## Transverse speed of sound, volume per atom, formation energy and Poisson's ratio across crystals of space group I-4m2

The table below lists the transverse speed of sound, volume per atom, formation energy and Poisson's ratio of 10 crystals of space group I-4m2, all calculated with PBE in CP2K.

```
crystal     transverse speed of sound (km/s)  volume per atom (Å³)  formation energy (eV/atom)  Poisson's ratio
Si2Ge3Sn                                 3.2                  24.5                      0.0767           0.2051
In3Sb2As                                 2.0                  34.5                     −0.1591           0.2807
In3AsP2                                  2.4                  27.7                     −0.2480           0.2783
Al3AsP2                                  4.1                  21.8                     −0.5970           0.2497
Cd3Se2S                                  1.8                  28.7                     −0.6705           0.3522
Zn3Se2S                                  2.5                  22.6                     −0.7589           0.2955
SiGeO4                                   4.8                   9.9                     −1.9307           0.2620
LaTaGe2O8                                3.1                  13.0                     −2.2035           0.3304
HfGeO4                                   2.8                  12.7                     −2.4664           0.3498
ZrHfTiSiO8                               3.6                  11.7                     −3.1507           0.3406
```

- Of all the crystals here, Cd3Se2S has the lowest transverse speed of sound, 1.8 km/s, and SiGeO4 the highest, 4.8 km/s.
- On the whole, volume per atom goes down as transverse speed of sound goes up: where the transverse speed of sound is higher, the volume per atom tends to be smaller.
- This does not hold for Si2Ge3Sn and HfGeO4, though: the transverse speed of sound of Si2Ge3Sn is higher (3.2 km/s compared with 2.8 km/s), yet its volume per atom is larger than that of HfGeO4 (24.5 Å³ compared with 12.7 Å³).
- The 3 crystals that contain silicon have a mean transverse speed of sound of 3.9 km/s, the others one of 2.7 km/s.